The following table gives the shear modulus and volume per atom for 10 crystals that contain cadmium. Every entry is the result of a PET-OMat-S calculation performed with UPET.

| crystal | structure | shear modulus (GPa) | volume per atom (Å³) |
|---|---|---|---|
| Li2CdCo6Si3 | Cmmm | 76.5 | 11.727 |
| Mn2ZnCd3O6 | Cm | 24.0 | 15.232 |
| ZnCd5W2N8 | P1 | 39.3 | 15.250 |
| CdFe3Sn | R3m | 32.8 | 15.997 |
| ZnCd3SeS3 | Imm2 | 20.2 | 25.429 |
| Mg2CdBi2 | P-3m1 | 5.2 | 29.669 |
| CdPb2Cl6 | P-31m | 10.8 | 30.089 |
| Cd5HgTeSe5 | P3m1 | 14.6 | 31.096 |
| Mg2ZnCdTe4 | Pm | 13.8 | 33.701 |
| CdHg5Te6 | Pm | 15.8 | 36.960 |

A higher shear modulus goes, in most cases, with a smaller volume per atom. Consider CdHg5Te6 and Mg2CdBi2. The shear modulus is 15.8 GPa for CdHg5Te6 and 5.2 GPa for Mg2CdBi2, so CdHg5Te6 has the higher shear modulus. Its volume per atom, however, is larger: 36.960 Å³, as against 29.669 Å³. The 3 crystals that contain tellurium have a mean volume per atom of 33.919 Å³, the others one of 20.485 Å³. The largest volume per atom in the table belongs to CdHg5Te6 and the smallest to Li2CdCo6Si3.